Below are 11 crystals of space group R3. For each, the effective hole mass and minimum direct gap were calculated with RPBE, using GPAW. A prior relaxation with PBE provided the crystal structures.

```json
[
  {"crystal": "MgTeO", "hole mass (mₑ)": 0.60, "minimum direct gap (eV)": 0.598},
  {"crystal": "Li2TaNbSe6", "hole mass (mₑ)": 0.58, "minimum direct gap (eV)": 0.863},
  {"crystal": "Li2TaNbS6", "hole mass (mₑ)": 0.83, "minimum direct gap (eV)": 1.295},
  {"crystal": "Si5GeSnC5", "hole mass (mₑ)": 0.58, "minimum direct gap (eV)": 2.212},
  {"crystal": "ScAl2BiO6", "hole mass (mₑ)": 1.64, "minimum direct gap (eV)": 3.107},
  {"crystal": "LuAlBi2O6", "hole mass (mₑ)": 1.55, "minimum direct gap (eV)": 3.224},
  {"crystal": "NaLiTaNbO6", "hole mass (mₑ)": 2.95, "minimum direct gap (eV)": 3.249},
  {"crystal": "Mg2TiSiO6", "hole mass (mₑ)": 1.69, "minimum direct gap (eV)": 3.500},
  {"crystal": "Li2TaNbO6", "hole mass (mₑ)": 1.86, "minimum direct gap (eV)": 4.144},
  {"crystal": "LuSc2AlO6", "hole mass (mₑ)": 1.97, "minimum direct gap (eV)": 4.546},
  {"crystal": "Mg2SiGeO6", "hole mass (mₑ)": 2.23, "minimum direct gap (eV)": 4.664}
]
```

The minimum direct gap reaches its maximum for Mg2SiGeO6 and its minimum for MgTeO. The two values are 4.664 eV and 0.598 eV. Crystals with a larger minimum direct gap tend to have a larger effective hole mass as well. The rule is not strict. Not every pair follows this. Li2TaNbO6 has a minimum direct gap of 4.144 eV, and NaLiTaNbO6 one of 3.249 eV. The effective hole mass of Li2TaNbO6 is smaller, however, at 1.86 mₑ compared with 2.95 mₑ. The crystals LuAlBi2O6 and NaLiTaNbO6 have almost equal minimum direct gap (3.224 eV and 3.249 eV). Yet their effective hole mass is clearly different (1.55 mₑ and 2.95 mₑ). The mean minimum direct gap is 3.379 eV among the 8 crystals that contain oxygen. It is 1.457 eV among all other entries.